Calculated net spin moment per atom and density of states near the Fermi level of films with (110) faces

Below are the net spin moment per atom and density of states near the Fermi level of 17 films with (110) faces. All values were calculated with r2SCAN in VASP 6.6.1. All structures had first been relaxed with PBEsol.

```
crystal        crystal structure                     film  net moment per atom (μB)  DOS within 0.2 eV of the Fermi level (states/eV per atom)
EuS(110)               rock salt                   12.1 Å                     3.499                                                      1.080
Co3IrRu(110)                I4mm                    7.4 Å                     1.343                                                      1.078
CoNiPd2(110)                Pmmm                    4.3 Å                     0.869                                                      1.059
CoNiPt(110)                 I4mm                    3.7 Å                     1.105                                                      1.014
V3CoRu2(110)                   –  13 Å, Co at the surface                     0.478                                                      1.003
MnCo(110)              CsCl type                    6.0 Å                     2.497                                                      0.907
Fe(110)                      bcc                    7.9 Å                     2.679                                                      0.876
FeCoNi2(110)                Pmmm                    4.0 Å                     1.576                                                      0.813
Co4Rh(110)                  I4/m                   11.9 Å                     1.713                                                      0.783
MnFeNi(110)                 Pmmm                    4.0 Å                     2.416                                                      0.779
MnFe2Ni3(110)               Pmmm                    8.1 Å                     1.905                                                      0.689
FeRu2Sn(110)             Heusler                    8.7 Å                     1.141                                                      0.644
FeRh(110)              CsCl type                   12.6 Å                     2.179                                                      0.601
MnNi2Sb(110)             Heusler                    8.4 Å                     1.128                                                      0.561
AlCoCu(110)         half-Heusler                    5.8 Å                     0.493                                                      0.547
MnAl2Cu(110)              P4/mmm                    5.9 Å                     0.764                                                      0.471
MnNiSb(110)         half-Heusler                    6.2 Å                     1.339                                                      0.295
```

In this set, the density of states near the Fermi level did not follow the net spin moment per atom in any recognisable pattern.